For 15 crystals that contain oxygen, we calculated the formation energy, volume per atom, maximum zone-centre phonon frequency without LO shift and minimum optical phonon frequency with HSE06, using the unnamed code, and the results are collected in the table below.

```
crystal            formation energy (eV/atom)  volume per atom (Å³)  max. phonon at Γ, no LO shift (cm⁻¹)  min. optical phonon at Γ (cm⁻¹)
KBaV2O6 (Fm-3m)                       −2.4146                11.276                                 730.1                           −291.8
WMoO6 (P4/n)                          −1.9785                13.770                                1089.9                           −225.0
BeCu3O4 (P-43m)                       −0.8214                 9.882                                 737.3                           −139.4
KNbO3 (P4mm)                          −2.5929                12.967                                 663.3                           −124.9
KSrTi2O6 (P4/mmm)                     −2.7242                11.904                                 738.8                            −90.1
Bi4TeSO4 (Cmmm)                       −0.8303                18.901                                 478.0                            −59.6
NbO2 (I4_1/a)                         −2.6493                11.622                                 835.0                             75.7
CsNbO3 (P4mm)                         −2.5193                18.102                                 886.5                             82.9
ZrWO4 (Pc)                            −2.5055                10.976                                 716.7                            114.6
Ba2ScRuO6 (Fm-3m)                     −2.5809                13.342                                 780.7                            119.8
LiAgB2O4 (I-4)                        −1.8828                 8.471                                 969.5                            127.6
TiGeN2O (Cc)                          −1.2494                15.335                                 914.6                            136.5
ZrVO4 (Pc)                            −3.0652                10.630                                 782.7                            138.7
Sc4O (Pm-3m)                          −1.0869                18.985                                 295.9                            203.1
CoNiO2 (R-3m)                         −1.1581                 9.434                                 786.8                            203.1
```

The formation energy ranges from −3.0652 eV/atom for ZrVO4 up to −0.8214 eV/atom for BeCu3O4. The maximum zone-centre phonon frequency without LO shift does not follow the formation energy in any evident way across this set. For the 3 crystals that contain niobium, the mean formation energy comes to −2.5872 eV/atom, against −1.8581 eV/atom for all others.

As is customary, imaginary phonon frequencies are reported here as negative values, and a structure that shows one is not stable in the form considered. It should be kept in mind that the calculations say nothing about whether each of these crystals can actually be made, and some are known only on paper.